### Table of density and mean nearest-neighbour distance for crystals of two elements

MS0 calculations in VASP gave the density and mean nearest-neighbour distance listed here for 16 crystals of two elements.

```
crystal,structure,density (g/cm³),mean nearest-neighbour distance (Å)
InAu,NiAs type,11.92,2.772
BaSi2,C2/m,4.12,2.745
BaSi2,P6/mmm,4.33,2.732
NbRu3,P6_3/mmc,11.42,2.697
Ru3W,P6_3/mmc,14.53,2.676
HfSe2,P2_1/c,7.99,2.649
GaIr,CsCl type,16.08,2.600
WSi2,P6_222,9.99,2.560
TiSe2,P2_1/c,5.40,2.545
MoAs,WC type,8.96,2.536
ZrS,wurtzite,4.70,2.494
PdSi2,fluorite,5.66,2.493
MoP,WC type,7.35,2.450
SiGe,zinc blende,3.94,2.398
HfBe2,P6/mmm,8.45,2.345
HfO2,P4_2/nmc,10.60,2.040
```

In this set, mean nearest-neighbour distance and density appeared unrelated. Although Ru3W and HfSe2 were close in mean nearest-neighbour distance (2.676 Å, 2.649 Å), their density was not: 14.53 g/cm³ for Ru3W, 7.99 g/cm³ for HfSe2. The mean nearest-neighbour distance ranged from 2.040 Å for HfO2 to 2.772 Å for InAu.